## The formation energy, elastic constant C12 and elastic constant C11 of crystals that contain carbon

Calculations with PBEsol in GPAW give the formation energy, elastic constant C12 and elastic constant C11 of the 9 crystals that contain carbon collected in the table. The mean atomic mass follows from the formula of each crystal and is not among the calculated results.

```json
[
  {"crystal": "K2SrC2O6 (R-3m)", "formation energy (eV/atom)": -2.066, "mean atomic mass (u)": 26, "C12 (GPa)": 36.3, "C11 (GPa)": 98.4},
  {"crystal": "Si2SnC (I-42d)", "formation energy (eV/atom)": 0.299, "mean atomic mass (u)": 47, "C12 (GPa)": 64.8, "C11 (GPa)": 194.9},
  {"crystal": "Ge3C (P-6m2)", "formation energy (eV/atom)": 0.578, "mean atomic mass (u)": 57, "C12 (GPa)": 78.6, "C11 (GPa)": 127.3},
  {"crystal": "Ge5C3 (P-43m)", "formation energy (eV/atom)": 0.597, "mean atomic mass (u)": 50, "C12 (GPa)": 88.6, "C11 (GPa)": 232.4},
  {"crystal": "TaSiC2 (P6_3mc)", "formation energy (eV/atom)": 0.119, "mean atomic mass (u)": 58, "C12 (GPa)": 121.2, "C11 (GPa)": 394.4},
  {"crystal": "Ti3VC4 (Pm-3m)", "formation energy (eV/atom)": -0.796, "mean atomic mass (u)": 30, "C12 (GPa)": 130.3, "C11 (GPa)": 588.4},
  {"crystal": "HfTiC2 (P4/mmm)", "formation energy (eV/atom)": -0.880, "mean atomic mass (u)": 63, "C12 (GPa)": 159.6, "C11 (GPa)": 497.8},
  {"crystal": "ZrTaC2 (P4/mmm)", "formation energy (eV/atom)": -0.822, "mean atomic mass (u)": 74, "C12 (GPa)": 198.2, "C11 (GPa)": 548.5},
  {"crystal": "TaMoC2 (P-6)", "formation energy (eV/atom)": -0.003, "mean atomic mass (u)": 75, "C12 (GPa)": 223.7, "C11 (GPa)": 439.4}
]
```

- As a rule, though not always, the crystals whose elastic constant C11 is higher are also those whose elastic constant C12 is higher.
- Not every pair fits, however. For Ti3VC4 and TaMoC2 the elastic constant C11 is 588.4 GPa and 439.4 GPa, and the elastic constant C12 is 130.3 GPa and 223.7 GPa, so the higher elastic constant C11 here goes with the lower elastic constant C12.
- The 3 crystals that contain tantalum have a mean elastic constant C12 of 181.0 GPa, the others one of 93.0 GPa.
- Looking down the column for elastic constant C12, we find the highest value for TaMoC2 (223.7 GPa) and the lowest for K2SrC2O6 (36.3 GPa).